Listed below are the Debye temperature and Young's modulus of 14 crystals that contain silver, as calculated with PET-OMAD-S in UPET. The mean atomic mass in the table is not a calculated result. It follows directly from the formula.

| crystal | structure | elastic Debye temperature (K) | mean atomic mass (u) | Young's modulus (GPa) |
|---|---|---|---|---|
| Al2CuAg | Cm | 329 | 56 | 99.49 |
| Nb2Ag | Fmmm | 269 | 98 | 111.32 |
| Nb3Ag | Fm-3m | 255 | 97 | 99.24 |
| Mg2AgPdSb2 | P-4m2 | 239 | 84 | 68.71 |
| Ca2AgGe | Amm2 | 234 | 65 | 47.42 |
| Ga2CuAgSe4 | Aem2 | 227 | 78 | 56.61 |
| CuAg11Sn4 | Fmm2 | 209 | 108 | 72.66 |
| K4Ag2AsP | Amm2 | 206 | 60 | 31.94 |
| AgSe3 | Im-3m | 204 | 86 | 53.19 |
| AgTe2Se | I4/mmm | 196 | 111 | 57.88 |
| CdCuAgGeTe4 | I-4 | 178 | 108 | 44.20 |
| Ag2Te | P2_1/c | 164 | 114 | 44.79 |
| Cu3AgBr4 | Pm-3m | 150 | 77 | 26.84 |
| Ag2HgSnTe3S | Cc | 149 | 119 | 34.23 |

In most cases, the crystal with the higher Debye temperature also has the higher Young's modulus. Ca2AgGe and AgTe2Se go against this tendency. With a Debye temperature of 234 K, Ca2AgGe is above AgTe2Se (196 K), while the Young's modulus of Ca2AgGe, 47.42 GPa, is lower than that of AgTe2Se, 57.88 GPa. The Young's modulus is highest for Nb2Ag (111.32 GPa) and lowest for Cu3AgBr4 (26.84 GPa).